### Calculated band gap, minimum optical phonon frequency and formation energy of crystals that contain barium

The band gap, minimum optical phonon frequency and formation energy given here for 9 crystals that contain barium were obtained by calculation, with HSE06 as the method and the unnamed code as the code. Unlike the other columns, the mean atomic mass comes from the formula of each crystal rather than from the calculations.

```
crystal    structure  band gap (eV)  mean atomic mass (u)  min. optical phonon at Γ (cm⁻¹)  formation energy (eV/atom)
BaNaZr2O6     P4/mmm            0.0                  43.9                           -50.35                      -2.839
BaMgSi3        I-4m2            0.0                  49.2                           117.25                      -0.137
BaNiIr2          R3m            0.0                 145.1                            45.12                      -0.089
BaMgGa3        I-4m2            0.0                  74.2                            82.09                      -0.429
BaZn2Ni          R3m            0.0                  81.7                            39.73                      -0.181
BaPb3O4         I4mm            2.8                 102.9                            54.91                      -1.409
Ba2TaFeO6      Fm-3m            2.9                  60.7                           123.53                      -2.796
Ba2TaBiO6      Fm-3m            3.7                  76.1                          -130.18                      -2.559
BaSrZr2O6       Imm2            5.0                  50.3                            18.03                      -3.407
```

Of the crystals in the table, BaNiIr2 has the highest formation energy, at -0.089 eV/atom, and BaSrZr2O6 the lowest formation energy, at -3.407 eV/atom. For most pairs of crystals in the table, the one whose band gap is larger has the lower formation energy. The comparison between BaPb3O4 and BaNaZr2O6 departs from this pattern, since BaPb3O4 has the larger band gap, 2.8 eV against 0.0 eV, while its formation energy is higher, -1.409 eV/atom against -2.839 eV/atom. In the phonon table, a negative frequency stands for an imaginary one, which means that the structure is not stable in this form. Some of these crystals exist only on paper, and calculations like these cannot show whether all of them can be made.